**Calculated mean nearest-neighbour distance, net spin moment per atom and work function for films with (100) faces**

The mean nearest-neighbour distance, net spin moment per atom and work function of 10 films with (100) faces were calculated with PBE, using the unnamed code, and are collected in the table.

| crystal | crystal structure | film | mean nearest-neighbour distance (Å) | net moment per atom (μB) | work function (eV) |
|---|---|---|---|---|---|
| FeCo(100) | – | 8 Å, Fe at the surface | 2.398 | 2.251 | 4.04 |
| FeNi(100) | C2/m | 12.4 Å | 2.480 | 1.676 | 4.85 |
| Fe3C(100) | – | 8 Å, Fe at the surface | 1.959 | 1.560 | 4.13 |
| GdPdRuSi2(100) | I-4m2 | 4.1 Å | 2.438 | 1.398 | 4.14 |
| Mn4Al2BiSb(100) | – | 10 Å, Bi at the surface | 2.594 | 1.355 | 4.03 |
| Mn2AlSb(100) | P2_1 | 9.9 Å | 2.557 | 1.303 | 4.26 |
| FeNi3(100) | Pmmn | 8.1 Å | 2.463 | 1.208 | 5.02 |
| Ni2PdPt(100) | – | 9 Å, Pd at the surface | 2.558 | 0.552 | 5.04 |
| FeNiB2(100) | I-4m2 | 4.4 Å | 1.920 | 0.443 | 4.92 |
| V2SO3(100) | – | 9 Å, S at the surface | 1.916 | 0.333 | 5.89 |

In most cases, the work function is smaller where the net spin moment per atom is larger. The tendency does not hold for FeNi(100) relative to Mn4Al2BiSb(100): with 1.676 μB against 1.355 μB, FeNi(100) has the larger net spin moment per atom, but its work function of 4.85 eV is larger than that of Mn4Al2BiSb(100), 4.03 eV. With 5.89 eV, V2SO3(100) shows the largest work function of the crystals listed, whereas Mn4Al2BiSb(100) shows the smallest work function, 4.03 eV. For the 4 crystals that contain nickel, the work function averages 4.96 eV. The other crystals average 4.42 eV.